Listed below are 19 crystals that contain zinc together with their density, mean nearest-neighbour distance and band gap, as calculated with PBE in GPAW. It should be kept in mind that the mean atomic mass follows from the formula alone and is not a computed result.

```
crystal,density (g/cm³),mean nearest-neighbour distance (Å),mean atomic mass (u),band gap (eV)
CaMgZnO3 (P3m1),3.5,2.03,29.6,1.8
ZnCu2O4 (I4_1/amd),5.2,1.88,36.6,0.3
Li2ZnCdP2 (P-4m2),4.0,2.55,42.3,0.9
ZnS (P4_2/mnm),3.8,2.33,48.7,2.2
LiZn3 (P6_3/mmc),5.9,2.70,50.8,0.0
ZnHgPt2F12 (P-1),6.4,1.99,55.3,1.8
ZnCd2S3 (Imm2),4.5,2.43,64.4,1.2
Zn5Ni4Ag (P4/mmm),8.6,2.54,67.0,0.0
ZnHgO2 (Cmmm),7.8,2.06,74.5,0.0
Rb2CaZnBr6 (Fm-3m),3.7,2.92,75.6,2.6
K2ZnTe2 (Ibam),3.6,3.04,79.8,2.1
Cs2CaZnBr6 (Fm-3m),4.1,2.94,85.1,2.5
Zn2Cd2HgSe3S2 (Cm),5.5,2.50,85.7,0.5
MgZnTe2 (Pmc2_1),4.5,2.71,86.2,1.6
Zr2Zn5Pd5 (Cm),8.8,2.61,86.8,0.0
Zr3Hf2NbZn6 (Cmm2),8.5,2.79,93.0,0.0
ZnSnTeSe (P3m1),4.8,2.67,97.7,0.4
MgZn5Cd2Te8 (P3m1),5.3,2.71,99.8,0.9
ZnGa2Te4 (Aem2),5.4,2.66,102.2,0.8
```

- Of the crystals in the table, Zr2Zn5Pd5 has the highest density, at 8.8 g/cm³, and CaMgZnO3 the lowest, at 3.5 g/cm³.
- Crystals with a higher density mostly show a smaller band gap, even if a few do not follow this pattern.
- Compare ZnHgPt2F12 with ZnSnTeSe. Although ZnHgPt2F12 has the higher density (6.4 g/cm³ versus 4.8 g/cm³), its band gap of 1.8 eV is larger than that of ZnSnTeSe, which is 0.4 eV.
- A further exception involves Cs2CaZnBr6 and CaMgZnO3: Cs2CaZnBr6 has the higher density (4.1 g/cm³ against 3.5 g/cm³), yet its band gap is larger than that of CaMgZnO3 (2.5 eV against 1.8 eV).
- Averaged over the 3 crystals that contain calcium, the density is 3.8 g/cm³, compared with 5.8 g/cm³ for the remaining ones.

Newcomers should be aware that PBE usually gives band gaps that are smaller than measured values. Not every crystal considered here need be one that can be made. Some exist only on paper, and calculations of this kind cannot settle the question.